## The lattice parameter a and formation energy of crystals with the Heusler structure

Here we compare 10 crystals with the Heusler structure by their lattice parameter a and formation energy. The values are not measured but calculated, with PBEsol in VASP.

| crystal | a (Å) | formation energy (eV/atom) |
|---|---|---|
| Sr2AuAs | 7.517 | −0.9440 |
| AgPd2Bi | 6.560 | −0.1993 |
| LiMg2Au | 6.509 | −0.4821 |
| TaNbAl2 | 6.396 | 0.0411 |
| MnGa2Si | 6.247 | 0.3394 |
| MnW2Si | 6.018 | 0.0515 |
| MgIr2Si | 5.974 | −0.5598 |
| TaGaNi2 | 5.906 | −0.3897 |
| Fe2CoRh | 5.780 | 0.0342 |
| CoNi2Si | 5.514 | −0.3118 |

Of all the crystals listed, MnGa2Si has the highest formation energy (0.3394 eV/atom) and Sr2AuAs the lowest (−0.9440 eV/atom). Ordering the crystals by lattice parameter a does not bring any evident order to their formation energy. Although MnW2Si and MgIr2Si are almost alike in lattice parameter a (6.018 Å against 5.974 Å), they are clearly apart in formation energy, with 0.0515 eV/atom and −0.5598 eV/atom.